Below are electron affinity and band gap of 6 films that contain phosphorus, calculated with r2SCAN+D3(BJ) using GPAW 26.7.0. Geometries come from a prior relaxation with r2SCAN.

| crystal | crystal structure | film | electron affinity (eV) | band gap (eV) |
|---|---|---|---|---|
| AlGa2As2P(010) | Imm2 | 7.9 Å | 4.1 | 1.4 |
| AlGaInP3(010) | Cm | 7.9 Å | 4.0 | 1.7 |
| AlGaPN(11-20) | P3m1 | 8.7 Å | 4.1 | 1.1 |
| BP(110) | zinc blende | 20.8 Å | 5.1 | 0.6 |
| AlP(10-10) | wurtzite | 6.7 Å | 3.8 | 2.2 |
| Al3As2P(11-20) | P3m1 | 9.9 Å | 4.5 | 1.2 |

On the whole, electron affinity runs against band gap: where the band gap is larger, the electron affinity tends to be smaller. Al3As2P(11-20) and AlGaPN(11-20) go against this: Al3As2P(11-20) has the larger band gap of the two (1.2 eV against 1.1 eV), yet its electron affinity is larger, 4.5 eV against 4.1 eV. Of all entries, AlP(10-10) has the largest band gap (2.2 eV) and BP(110) the smallest (0.6 eV).